A table of maximum atomic spin moment and surface energy for films that contain cobalt

For 11 films that contain cobalt, maximum atomic spin moment and surface energy were computed with VASP at the PBEsol level and are collected below.

```
crystal        crystal structure    film  max. spin moment of an atom (μB)  surface energy (J/m²)
Co4Pd3(100)                 C2/m   5.2 Å                              1.91                   2.26
CoF2(100)                 rutile   6.9 Å                              2.69                   0.65
Co2CuAg(010)                  Cm   5.2 Å                              1.80                   1.85
CoPt(10-10)                 R-3m   4.6 Å                              2.01                   2.26
CoRuSiGe(001)               P2_1  14.1 Å                              0.83                   2.13
CoNiPt(010)                 Imm2   7.2 Å                              1.95                   2.59
CoNi3B2(110)                Fmm2   3.6 Å                              1.12                   2.71
CoRh(001)                   C2/m   4.3 Å                              1.88                   2.74
MnCoB2(100)               Pmn2_1   6.0 Å                              2.83                   3.38
CoCu(11-20)              WC type   7.4 Å                              1.80                   2.31
ZrCoH3(100)                 Cmcm   3.5 Å                              1.03                   1.79
```

The tabulated values show no consistent link between surface energy and maximum atomic spin moment. Across the set, surface energy spans 0.65 J/m² (CoF2(100)) to 3.38 J/m² (MnCoB2(100)).